### A table of surface energy, electron affinity and minimum direct gap for films that contain lithium

Each row of the table is one of 10 films that contain lithium, and the columns give the surface energy, electron affinity and minimum direct gap. These numbers were not measured but calculated, with PBEsol in the unnamed plane-wave code.

| crystal | crystal structure | film | surface energy (J/m²) | electron affinity (eV) | minimum direct gap (eV) |
|---|---|---|---|---|---|
| LiCuBrCl(11-20) | P3m1 | 5.8 Å | 0.1 | 2.84 | 2.6 |
| LiAgF4(001) | P2_1/c | 4.0 Å | 0.2 | 6.51 | 1.7 |
| NaLiCl2(11-20) | R-3m | 9.4 Å | 0.3 | 1.70 | 4.7 |
| Na3LiAgBr2Cl3(100) | Imm2 | 6.0 Å | 0.3 | 3.57 | 1.4 |
| LiTa2AgTe6(010) | C2/m | 3.7 Å | 0.5 | 4.84 | 0.5 |
| Li3SbO4(100) | I4/mmm | 8.3 Å | 0.6 | 3.93 | 2.3 |
| LiH(110) | rock salt | 7.0 Å | 0.8 | 1.37 | 2.7 |
| LiF(110) | rock salt | 15.6 Å | 0.8 | 0.95 | 6.2 |
| Li2ScInO4(100) | I-4m2 | 10.6 Å | 0.9 | 2.71 | 3.0 |
| NaLiAl2Se4(010) | C222_1 | 9.6 Å | 0.9 | 3.47 | 1.2 |

The crystal with the largest minimum direct gap is LiF(110) (6.2 eV), and the one with the smallest minimum direct gap is LiTa2AgTe6(010) (0.5 eV). In this table, a larger minimum direct gap mostly comes with a smaller electron affinity. We should read this as a tendency, since not every pair of crystals follows it. LiAgF4(001) does not follow this pattern. Its minimum direct gap of 1.7 eV is larger than the 1.2 eV of NaLiAl2Se4(010), yet its electron affinity, 6.51 eV, is larger than that of NaLiAl2Se4(010) (3.47 eV).